We calculate the maximum zone-centre phonon frequency without LO shift and minimum optical phonon frequency of 10 crystals that contain copper with PET-OMat-S, using UPET, and collect the values in the table below.

```
crystal    structure  max. phonon at Γ, no LO shift (cm⁻¹)  min. optical phonon at Γ (cm⁻¹)
MgCuAsBr      P4/mmm                                 254.0                             24.2
FeCuSeO         P3m1                                 380.4                             46.9
AlCuBrN          R3m                                 764.7                             64.5
CuAu3     Cu3Au type                                 151.8                             75.3
ZnCuS4        P2_1/c                                 493.2                             77.5
Cu3AsS4        P-43m                                 310.4                             77.9
CoCuSiGe      Pmc2_1                                 374.7                            113.2
VCu8          I4/mmm                                 251.9                            134.4
Cu4Pd           I4/m                                 218.2                            139.6
Li3Cu     Cu3Au type                                 418.3                            183.8
```

We find no clear connection between the maximum zone-centre phonon frequency without LO shift and the minimum optical phonon frequency of these crystals.